Below are transverse speed of sound and bulk modulus of 11 crystals of space group R3m. All values come from PBE+D3(BJ) calculations in CP2K 2026.2.

| crystal | transverse speed of sound (km/s) | bulk modulus (GPa) |
|---|---|---|
| GaInSb2 | 2.1 | 44.21 |
| AlGaIn2Sb4 | 2.1 | 45.60 |
| GaInSbAs | 2.0 | 48.43 |
| ZnHgS2 | 1.9 | 64.36 |
| InBSbAs | 2.6 | 69.42 |
| AlInP2 | 3.2 | 75.53 |
| GaBSbAs | 3.2 | 78.88 |
| AlBSbAs | 3.4 | 79.53 |
| AlBSbN | 3.5 | 112.76 |
| ZnGeN2 | 3.6 | 150.44 |
| ZnSiN2 | 4.4 | 176.40 |

Where the bulk modulus is higher, the transverse speed of sound is mostly higher as well. Against this tendency, ZnHgS2 has a higher bulk modulus than GaInSb2 (64.36 GPa against 44.21 GPa) and still a lower transverse speed of sound (1.9 km/s against 2.1 km/s). Of the crystals listed, 3 contain nitrogen. Their mean transverse speed of sound is 3.8 km/s, compared with 2.6 km/s for the others. Down the group, the transverse speed of sound declines steadily: AlBSbAs 3.4 km/s, GaBSbAs 3.2 km/s, InBSbAs 2.6 km/s. The highest transverse speed of sound is found for ZnSiN2 and the lowest transverse speed of sound for ZnHgS2, at 4.4 km/s and 1.9 km/s.